For each of 9 films with (110) faces the table gives ionisation energy, minimum direct gap and surface energy from r2SCAN+D3(BJ) calculations run in the unnamed code.

```
crystal       crystal structure    film  ionisation energy (eV)  minimum direct gap (eV)  surface energy (J/m²)
LiZnP(110)         half-Heusler  14.2 Å                   4.181                     1.73                   0.92
SrCaSbI(110)             P4/mmm  16.5 Å                   3.553                     0.59                   0.37
CdF2(110)              fluorite   9.5 Å                   7.599                     3.83                   0.82
Li2ClF(110)              P4/mmm  21.2 Å                   7.917                     7.29                  −0.12
HfO2(110)                P2_1/c  10.8 Å                   6.106                     4.42                   1.83
Sr2SnO4(110)               Cmce   5.2 Å                   4.635                     2.73                   1.38
MgHgTe2(110)              I-42d  11.4 Å                   5.574                     1.76                   0.37
BeSnP2(110)               I-42d   7.6 Å                   5.465                     1.32                   1.16
ZnCN2(110)                I-42d  15.5 Å                   6.279                     3.86                   0.53
```

No crystal in the table exceeds Li2ClF(110) in minimum direct gap (7.29 eV), and none falls below SrCaSbI(110) (0.59 eV). A larger minimum direct gap generally goes with a higher ionisation energy here, though not in every case. Not every pair fits. Although the minimum direct gap of HfO2(110) is larger than that of CdF2(110) (4.42 eV, 3.83 eV), its ionisation energy, 6.106 eV, is lower than the 7.599 eV of CdF2(110).